A table of mean nearest-neighbour distance and formation energy for crystals that contain antimony

We calculated the mean nearest-neighbour distance and formation energy of 11 crystals that contain antimony with PBEsol, using VASP 6.6.1, and collected the results in the table. The mean atomic mass is not a calculated result. It follows directly from the formula.

```
crystal      structure  mean nearest-neighbour distance (Å)  formation energy (eV/atom)  mean atomic mass (u)
SnSb         rock salt                                3.045                     -0.0327                120.23
Al2Ga2InSb5       Imm2                                2.678                     -0.0951                 91.70
Al3GaInSb5         R3m                                2.676                     -0.0902                 87.43
CdPbSbP            R3m                                2.639                      0.2115                118.09
Mn4Co8Pb3Sb      Pm-3m                                2.563                      0.1462                 89.66
Al2GaBSb4         P3m1                                2.516                      0.1509                 77.69
AlGa7Sb4As4         Pm                                2.516                     -0.1959                 81.36
Sc6CdB2Sb       P4/mmm                                2.491                     -0.4753                 52.55
Mg4Sb2O         I4/mmm                                2.384                     -1.0213                 50.96
MoSbN           P4/nmm                                2.112                      0.3752                 77.24
InBSbN            P3m1                                1.892                      0.1146                 65.35
```

As a rule, the higher the mean atomic mass, the larger the mean nearest-neighbour distance, though not without exceptions. One pair that goes against it is MoSbN (mean atomic mass 77.24 u, mean nearest-neighbour distance 2.112 Å) and Sc6CdB2Sb (mean atomic mass 52.55 u, mean nearest-neighbour distance 2.491 Å). MoSbN has the higher mean atomic mass, yet its mean nearest-neighbour distance is smaller. The mean nearest-neighbour distance ranges from 1.892 Å for InBSbN up to 3.045 Å for SnSb.